Here we have 15 crystals that contain zirconium, and the table gives their volume per atom and Poisson's ratio as we calculate them with PBE+D3(BJ) in the unnamed plane-wave code.

```
crystal              volume per atom (Å³)  Poisson's ratio
ZrSe2 (CdI2 type)                   24.33           0.1999
Zr2Hf3Se10 (P-3m1)                  24.33           0.2043
ZrTeSe (P3m1)                       26.46           0.2050
Zr3HfSe8 (P-3m1)                    24.34           0.2053
Zr2HfSe5S (Cm)                      23.94           0.2063
Zr3Se5S (Cm)                        23.96           0.2075
ZrHf2Se2S4 (C2/m)                   22.71           0.2089
ZrTiSe4 (P-3m1)                     22.36           0.2093
ZrHfS4 (C2/m)                       21.73           0.2116
ZrHf2PtS8 (P-1)                     20.80           0.2229
Zr2TiSnN4Cl4 (Fmm2)                 18.98           0.2242
ZrHfI8 (P2)                         39.77           0.2417
ZrPtS4 (P2/c)                       20.07           0.2851
Zr4Te3Se3S2 (P3m1)                  25.28           0.3144
ZrTe2 (Pa-3)                        29.41           0.3673
```

ZrTe2 has the highest Poisson's ratio in the table, 0.3673, and ZrSe2 has the lowest, 0.1999. Poisson's ratio goes up and down with no clear relation to volume per atom in these crystals. We get a mean Poisson's ratio of 0.2956 for the 3 crystals that contain tellurium and 0.2189 for all the others.